Band gaps for a set of crystals of space group Cm

The band gaps were calculated for 8 crystals of space group Cm. The method is HSEsol. The program is the unnamed code. Relaxation of the structures was done earlier, with r2SCAN. The column for mean atomic mass follows directly from each formula.

| crystal | mean atomic mass (u) | band gap (eV) |
|---|---|---|
| Y2ScInN4 | 49.20 | 1.93 |
| Y2SiGeO7 | 35.50 | 6.16 |
| Y2ScGaN4 | 43.56 | 1.75 |
| Hf4TeSe2S5 | 96.65 | 0.60 |
| In5Bi2AsP2 | 112.89 | 0.00 |
| Sc3AlGa2N6 | 32.11 | 3.29 |
| Y2ScAlN4 | 38.22 | 1.54 |
| Y2ZrSiO7 | 37.19 | 6.14 |

Crystals with a larger band gap mostly have a lower mean atomic mass. One exception is Y2ScInN4. It has a larger band gap than Y2ScAlN4 (1.93 eV against 1.54 eV), but a higher mean atomic mass (49.20 u against 38.22 u).